The table below lists the volume per atom and density of 12 elemental crystals, and every value in it was calculated with revPBE in the unnamed plane-wave code.

```
crystal  structure  volume per atom (Å³)  density (g/cm³)
Co           Pm-3m                 12.16              8.0
Cu        P6_3/mmc                 12.28              8.6
Ir             fcc                 14.60             21.9
Re           Pm-3n                 15.30             20.2
Mo             bcc                 15.93             10.0
Cu         diamond                 19.88              5.3
Ga           Pm-3m                 20.82              5.6
Sc        P6_3/mmc                 25.47              2.9
Zn         diamond                 26.08              4.2
La             bcc                 39.37              5.9
K              bcc                 79.67              0.8
K              fcc                 80.11              0.8
```

In most cases, the crystal with the higher density of a pair is also the one whose volume per atom is smaller, so one property tends to fall as the other rises. Not every pair follows the trend, however. Re has a higher density than Co, with 20.2 g/cm³ compared with 8.0 g/cm³, but its volume per atom of 15.30 Å³ is larger than the 12.16 Å³ of Co. It may seem surprising that Re is denser than Co when its volume per atom is larger. The reason is simply that its mean atomic mass, 186.2 u, is higher than that of Co, 58.9 u. Because density is this mass divided by the volume per atom, the heavier atoms more than make up for the extra room.